**Crystals of space group R3m: elastic constant C13 and band gap**

Here 8 crystals of space group R3m are compared by their elastic constant C13 and band gap, each value calculated with r2SCAN as implemented in the unnamed plane-wave code.

```
crystal     C13 (GPa)  band gap (eV)
AlIn3Sb3As         26           0.39
Pb4TeSe3           24           0.78
WMoC              226           0.00
MgAlInO4          120           3.31
KClO3              15           5.53
CaInAsSe           29           0.73
MgHgTe2            25           0.61
ZrNbMoC2          136           0.00
```

Band gap and elastic constant C13 tend to move in opposite directions here, a larger band gap mostly coming with a lower elastic constant C13. Compare MgAlInO4 with MgHgTe2. With 3.31 eV against 0.61 eV, MgAlInO4 has the larger band gap, and still its elastic constant C13 is higher: 120 GPa against 25 GPa.